Crystals of three elements: band gap and shear modulus

For 9 crystals of three elements, we calculated the band gap and shear modulus with r2SCAN in GPAW, and the results are collected in the table below. The column of mean atomic masses follows from the composition alone and required no calculation.

| crystal | structure | mean atomic mass (u) | band gap (eV) | shear modulus (GPa) |
|---|---|---|---|---|
| Mg4AsCl5 | P-62m | 35 | 3.2 | 11.66 |
| KNaSe | P4/nmm | 47 | 2.5 | 11.10 |
| NaTiAs | P4/nmm | 49 | 0.0 | 24.24 |
| HfTiCl6 | Fm-3m | 55 | 0.0 | 29.01 |
| Rb2PbCl6 | Fm-3m | 66 | 1.6 | 7.58 |
| CsGaS2 | C2/c | 67 | 3.8 | 7.60 |
| HfTiBr6 | Fm-3m | 88 | 0.0 | 20.13 |
| Ga2CoIr | P4/mmm | 98 | 0.0 | 64.04 |
| GaAuTe2 | I-42d | 130 | 0.0 | 21.36 |

- Across the table, shear modulus and band gap broadly move in opposite directions.
- Exceptions do occur. Mg4AsCl5 has a higher shear modulus than Rb2PbCl6 (11.66 GPa against 7.58 GPa), yet its band gap is larger (3.2 eV against 1.6 eV).
- Although their shear moduli are almost equal, 7.58 GPa for Rb2PbCl6 and 7.60 GPa for CsGaS2, the band gaps differ markedly: 1.6 eV against 3.8 eV.
- The shear modulus ranges from 7.58 GPa for Rb2PbCl6 to 64.04 GPa for Ga2CoIr.